## Computed values of formation energy, bulk modulus, volume per atom and longitudinal speed of sound for crystals that contain beryllium

The table lists the formation energy, bulk modulus, volume per atom and longitudinal speed of sound of 14 crystals that contain beryllium, as calculated with PET-MAD-S 1.6 in UPET 0.3.1.

```
crystal               formation energy (eV/atom)  bulk modulus (GPa)  volume per atom (Å³)  longitudinal speed of sound (km/s)
BeCdTeSe (P3m1)                            -0.49                  51                25.691                                3.97
ZnBePb2As4 (P1)                            -0.10                  56                25.080                                3.87
Zn6Be4Te6Se3S (Pm)                         -0.64                  55                23.560                                4.21
Zn3Be2Te3SeS (Pm)                          -0.65                  56                23.212                                4.33
BeCd2SeS2 (Imm2)                           -0.89                  65                22.133                                4.59
BeAg2PbS4 (I-42m)                          -0.44                  59                21.971                                3.99
ZnBeGeSnP4 (Aem2)                          -0.25                  74                20.081                                5.81
ZnBeGeSnP4 (Ama2)                          -0.25                  73                20.059                                5.81
BeAgSb (P6_3mc)                             0.19                  56                19.926                                3.46
BeGeAsP (I2_12_12_1)                       -0.28                  76                18.712                                6.02
Li2Be2SbAs (P-6m2)                         -0.36                  47                17.735                                4.91
Be4CdSe2S3 (R3m)                           -0.98                  76                17.496                                5.91
BeGeTeC (I2_12_12_1)                        0.38                  95                16.762                                5.52
MgBe7C4 (P-43m)                            -0.10                 169                 7.550                               11.89
```

Among these crystals, the bulk modulus of MgBe7C4 is the highest, at 169 GPa. That of Li2Be2SbAs is the lowest, at 47 GPa. The bulk modulus broadly follows the longitudinal speed of sound: where the longitudinal speed of sound is higher, the bulk modulus is mostly higher too. An exception is found in Li2Be2SbAs and ZnBePb2As4: although the longitudinal speed of sound of Li2Be2SbAs is higher (4.91 km/s against 3.87 km/s), its bulk modulus is lower than that of ZnBePb2As4 (47 GPa against 56 GPa).